## Table of maximum gap near the Fermi level and distance to the site's neighbours for bismuth-doped crystals

I used Quantum ESPRESSO with rev-vdW-DF2 to calculate the maximum gap near the Fermi level and distance to the site's neighbours for 7 bismuth-doped crystals. The table gives the values I obtained.

```
crystal	crystal structure	defect	max. gap near the Fermi level (eV)	mean distance to neighbours (Å)
Mo2TeSeS2	P3m1	Bi-doped, cell of 24 atoms	0.33	2.86
MoTeSe	P6_3mc	Bi-doped, cell of 24 atoms	0.52	2.89
WTeSe	Pnnm	Bi-doped, cell of 24 atoms	0.56	2.89
WTe2	P6_3/mmc	Bi-doped, cell of 24 atoms	0.58	2.88
GeSiC2	Amm2	Bi-doped, cell of 32 atoms	0.74	2.06
HfSnS4	P-3m1	Bi-doped, cell of 24 atoms	0.79	2.73
Ga2SeS	P-6m2	Bi-doped, cell of 32 atoms	0.81	2.69
```

For the 4 crystals that contain tellurium, I got a mean distance to the site's neighbours of 2.88 Å, compared with 2.49 Å for all other crystals in the table. There is a rough trend in the table. The crystals with a larger maximum gap near the Fermi level usually have a smaller distance to the site's neighbours. An example that breaks the pattern is Bi-doped WTeSe compared with Bi-doped Mo2TeSeS2. Its maximum gap near the Fermi level (0.56 eV) is larger than that of Bi-doped Mo2TeSeS2 (0.33 eV), and still its distance to the site's neighbours (2.89 Å) is larger than the 2.86 Å of Bi-doped Mo2TeSeS2.